# Net spin moments per atom in crystals of space group I-4m2 that contain oxygen

Calculations with r2SCAN, performed in the unnamed plane-wave code, provide the net spin moments per atom of 8 crystals of space group I-4m2 that contain oxygen, which are shown in the table. Before these calculations, the structures had been relaxed with PBE. The column for mean atomic mass comes from the chemical formula alone and not from the calculations.

```
crystal,mean atomic mass (u),net moment per atom (μB)
ErAgSO,80.8,0.719
TaFeO4,50.1,0.000
TiTaO4,48.8,0.131
GdErV2O8,46.2,0.833
NbFeO4,35.5,0.000
TiNbO4,34.1,0.129
VFeO4,28.5,0.000
TiVO4,27.1,0.167
```

The 3 crystals that contain iron have a mean net spin moment per atom of 0.000 μB, compared with 0.396 μB for the others. The mean atomic mass does not follow the net spin moment per atom in any evident way here.